For 11 crystals that contain copper, the density of states near the Fermi level and Fermi velocity were calculated with LDA using Quantum ESPRESSO, and the results are given below. These calculations started from structures that had already been relaxed with r2SCAN. The mean atomic mass required no calculation. It was determined from the formula of each crystal.

```
crystal     structure  DOS within 0.2 eV of the Fermi level (states/eV per atom)  mean Fermi velocity (×10⁵ m/s)  mean atomic mass (u)
TiAlCu2        P4/mmm                                                      0.855                            3.86                  50.5
Cu2AgSn         P-6m2                                                      0.417                            9.31                  88.4
CoCuSn2         P-3m1                                                      0.633                            5.65                  90.0
CuSe      zinc blende                                                      0.795                            5.37                  71.3
TiCu           P4/nmm                                                      0.622                            3.85                  55.7
AlCoCu   half-Heusler                                                      0.908                            2.79                  49.8
InCu2Sn          Cmmm                                                      0.339                           10.58                  90.2
Li2InCu         F-43m                                                      0.325                            9.89                  48.1
CuAu3            Pmm2                                                      0.322                           10.71                 163.6
Al3Cu      Cu3Au type                                                      0.345                           12.97                  36.1
CuO       zinc blende                                                      1.146                            2.84                  39.8
```

Crystals with a higher density of states near the Fermi level mostly had a lower Fermi velocity. CuSe and TiCu did not follow this tendency. CuSe had the higher density of states near the Fermi level of the two (0.795 states/eV per atom against 0.622 states/eV per atom), but its Fermi velocity of 5.37 ×10⁵ m/s was higher than the 3.85 ×10⁵ m/s of TiCu. Another exception was found for Al3Cu and Li2InCu. The density of states near the Fermi level of Al3Cu, 0.345 states/eV per atom, was higher than that of Li2InCu, 0.325 states/eV per atom, but the Fermi velocity of Al3Cu, 12.97 ×10⁵ m/s, was higher than that of Li2InCu, 9.89 ×10⁵ m/s. Al3Cu had the highest Fermi velocity in the table (12.97 ×10⁵ m/s), and AlCoCu had the lowest Fermi velocity (2.79 ×10⁵ m/s).